Films that contain arsenic and their ionisation energy, surface energy and band gap

We ran PBE+D3(BJ) calculations in CP2K on 9 films that contain arsenic, and what you see in the table are the resulting ionisation energy, surface energy and band gap.

\begin{tabular}{lrrrrr}
\hline
crystal & crystal structure & film & ionisation energy (eV) & surface energy (J/m²) & band gap (eV) \\
\hline
AlGaBiAs(11-20) & R3m & 10.8 Å & 4.4 & 0.556 & 0.229 \\
InAs(110) & zinc blende & 12.9 Å & 4.8 & 0.648 & 0.531 \\
AlGa2In3As3P3(10-10) & P31m & 18.5 Å & 4.6 & 0.558 & 0.727 \\
In5SbAs2P2(100) & Imm2 & 8.7 Å & 4.9 & 0.645 & 0.969 \\
AlAs(110) & zinc blende & 12.2 Å & 5.2 & 0.981 & 1.065 \\
CdSiAs2(11-20) & R3m & 4.1 Å & 5.3 & 0.389 & 1.095 \\
Al2GaAs2P(010) & Imm2 & 18.0 Å & 5.3 & 1.011 & 1.067 \\
Al2AsP(11-20) & R3m & 7.9 Å & 5.5 & 1.046 & 1.251 \\
CaCdAsBr(11-20) & P-6m2 & 4.8 Å & 4.8 & 0.215 & 2.026 \\
\hline
\end{tabular}

Now compare band gap with ionisation energy: crystals with a larger band gap mostly have a higher ionisation energy too. Not every crystal fits, though. CaCdAsBr(11-20) has a band gap of 2.026 eV against 1.067 eV for Al2GaAs2P(010), but its ionisation energy, at 4.8 eV, is lower than the 5.3 eV of Al2GaAs2P(010). Averaged over the 3 crystals that contain indium, the ionisation energy is 4.8 eV, while the others come to 5.1 eV. Among these crystals, Al2AsP(11-20) has the highest ionisation energy, 5.5 eV, while AlGaBiAs(11-20) has the lowest, 4.4 eV.